For 12 crystals of space group P-6m2, the table gives the longitudinal speed of sound and Debye temperature as we calculate them with SevenNet-l3i5, using SevenNet. We take the mean atomic mass from the formula, not from the calculations.

\begin{tabular}{lrrr}
\hline
crystal & longitudinal speed of sound (km/s) & elastic Debye temperature (K) & mean atomic mass (u) \\
\hline
Y2AlGaO6 & 7.28 & 547 & 37.05 \\
AlGaIn2S6 & 5.21 & 301 & 51.87 \\
NbMoN2 & 7.13 & 481 & 54.22 \\
TaVC2 & 5.94 & 480 & 63.98 \\
Ni5CuRu & 5.34 & 379 & 65.44 \\
TaMoC2 & 6.53 & 548 & 75.23 \\
W2MoN3 & 6.15 & 417 & 84.28 \\
Hf2Ta3NbN6 & 5.99 & 480 & 89.73 \\
RbIn6Ni4 & 3.33 & 186 & 91.74 \\
TaW2N3 & 5.74 & 421 & 98.44 \\
RbIn6Ag4 & 2.58 & 116 & 109.62 \\
FeNiPt2 & 4.96 & 284 & 126.17 \\
\hline
\end{tabular}

- Crystals with a higher longitudinal speed of sound mostly have a higher Debye temperature as well.
- W2MoN3 and TaVC2 go against this tendency: W2MoN3 has the higher longitudinal speed of sound (6.15 km/s against 5.94 km/s), yet its Debye temperature is lower, 417 K against 480 K.
- The mean Debye temperature comes to 201 K for the 3 crystals that contain indium and to 449 K for the others.
- RbIn6Ag4 gives the lowest Debye temperature we find in this table, 116 K, while TaMoC2 gives the highest Debye temperature, 548 K.